**Table of volume per atom and density for crystals that contain molybdenum**

PBEsol calculations in the unnamed plane-wave code gave the volume per atom and density listed here for 10 crystals that contain molybdenum. The mean atomic mass column is derived from the formula, not computed.

```
crystal         structure  mean atomic mass (u)  volume per atom (Å³)  density (g/cm³)
MoS             CsCl type                    64                 13.09             8.12
Mo3Si               Pm-3n                    79                 14.36             9.13
MoS             NiAs type                    64                 14.15             7.51
GaMo4S8             F-43m                    55                 17.36             5.22
MoP               WC type                    63                 13.84             7.61
MgMo                 R-3m                    60                 16.74             5.96
MoP2               Cmc2_1                    53                 14.36             6.08
Mo3S4                 R-3                    59                 18.67             5.29
BaMoO3   cubic perovskite                    56                 12.89             7.25
MoTe2                 R3m                   117                 24.88             7.81
```

Crystals with a higher mean atomic mass mostly have a higher density as well. MgMo goes against this: its mean atomic mass is higher than that of BaMoO3 (60 u against 56 u), yet its density is lower (5.96 g/cm³ against 7.25 g/cm³).

More room per atom (16.74 Å³ for MgMo, 12.89 Å³ for BaMoO3) explains why MgMo is less dense than BaMoO3 even though its atoms are heavier on average. Likewise, Mo3S4 has a higher mean atomic mass than MoP2 (59 u against 53 u), yet its density is lower, at 5.29 g/cm³ against 6.08 g/cm³. Mo3S4 has the heavier atoms, yet it is less dense than MoP2. Each atom occupies 18.67 Å³, against 14.36 Å³ in MoP2, and that difference in volume decides the density. At 9.13 g/cm³, the density of Mo3Si is the highest in the table. At 5.22 g/cm³, that of GaMo4S8 is the lowest.